# Maximum atomic spin moment and maximum gap near the Fermi level for a set of point defects in crystals that contain oxygen

The table below lists the maximum atomic spin moment and maximum gap near the Fermi level of 15 point defects in crystals that contain oxygen, calculated with PBEsol in SIESTA. Structural relaxation had been done earlier, with r2SCAN.

```
crystal,crystal structure,defect,max. spin moment of an atom (μB),max. gap near the Fermi level (eV)
Ta2O5,Cmmm,25% Pd,0.265,0.4
CaLi2SiO4,I-42m,"Ca vacancy, cell of 31 atoms",0.288,5.4
MnHO2,P2_1/c,"O vacancy (4-fold site), cell of 31 atoms",4.170,0.5
Ba3SrMo4O16,P1,"F-doped, cell of 48 atoms",0.677,3.2
KTaO3,cubic perovskite,4.17% N,0.673,1.2
TaVO5,P4/nmm,"Ti-doped, cell of 28 atoms",0.087,1.9
Ba2LaTaO6,Pmm2,"Ta interstitial, cell of 31 atoms",0.456,1.1
AlAgO2,R-3m,"Hg-doped, cell of 28 atoms",0.131,1.1
MgO2,Pa-3,"Lu-doped, cell of 48 atoms",0.079,2.6
CaSO4,Cmcm,"Ca vacancy, cell of 47 atoms",0.159,6.1
MgZnO2,C2/m,"Zn vacancy (site 1 of 2), cell of 23 atoms",0.224,2.5
LiV2O5,Pnma,"W-doped, cell of 32 atoms",1.470,1.8
MoPO5,P4/n,"P vacancy, cell of 27 atoms",0.138,2.6
SrTiO3,I4/mcm,"Mn-doped, cell of 40 atoms",2.594,1.4
ZrGeO4,I4_1/a,"Ta-doped, cell of 24 atoms",0.642,3.3
```

Among these crystals, the O vacancy in MnHO2 has the largest maximum atomic spin moment, at 4.170 μB, and Lu-doped MgO2 the smallest, at 0.079 μB. In this table, the maximum gap near the Fermi level and the maximum atomic spin moment show no clear relation to each other.